For 15 films with (010) faces I calculated the work function and surface energy with PBEsol, using Quantum ESPRESSO, and collected the results in the table below.

```
crystal	crystal structure	film	work function (eV)	surface energy (J/m²)
MnW(010)	Cmmm	12.8 Å	4.9	3.2
YScN2(010)	C2/m	14.9 Å	2.9	2.4
Ti3MoCN(010)	Imm2	6.3 Å	3.6	2.2
Zr4CN(010)	Cmmm	15.3 Å	3.2	2.1
Ti2SiGe(010)	P-6m2	5.2 Å	3.9	1.8
Pt2Si(010)	Pnma	7.3 Å	5.0	1.8
MgAl2Cu(010)	Cmcm	9.2 Å	3.7	1.2
PdSnS(010)	Pca2_1	18.3 Å	4.1	1.1
MgAl4(010)	P-1	18.8 Å	4.2	1.0
Ba2SiGe(010)	Amm2	7.5 Å	3.1	0.9
Sr2Ge(010)	Pnma	10.2 Å	2.7	0.6
In5Sn(010)	C2/m	5.1 Å	4.0	0.5
CoTe2(010)	Pnnm	15.5 Å	4.8	0.5
NbVO4(010)	Pmma	3.9 Å	4.2	0.5
Cs2Rb(010)	Fmmm	15.1 Å	2.1	0.1
```

In this set, MnW(010) has the highest surface energy, 3.2 J/m², and Cs2Rb(010) the lowest, 0.1 J/m². If you compare the surface energy column with the work function column, there is no clear pattern between them in this set. If you take the 3 entries that contain nitrogen, their surface energy averages 2.2 J/m². For the others the average is 1.1 J/m².